Below are 7 films that contain gallium. For each one, the table gives density of states near the Fermi level and work function. The values come from revPBE calculations in SIESTA. These calculations start from structures relaxed with PBEsol.

| crystal | crystal structure | film | DOS within 0.2 eV of the Fermi level (states/eV per atom) | work function (eV) |
|---|---|---|---|---|
| GaIn2Te2Se(11-20) | P3m1 | 6.3 Å | 0.168 | 4.326 |
| GaB2N3(110) | – | 8 Å, Ga at the surface | 0.201 | 2.717 |
| Ga10In3C2(0001) | – | 12 Å, In at the surface | 0.295 | 3.191 |
| GaInPt(110) | half-Heusler | 8.7 Å | 0.387 | 4.018 |
| Ga10Sn3C2(0001) | – | 12 Å, Sn at the surface | 0.468 | 4.453 |
| GaPd2Sb(100) | Pmn2_1 | 5.6 Å | 0.538 | 4.255 |
| TiGa(110) | P4/mmm | 15.7 Å | 0.854 | 3.657 |

Knowing the work function of a crystal here does not help to guess its density of states near the Fermi level.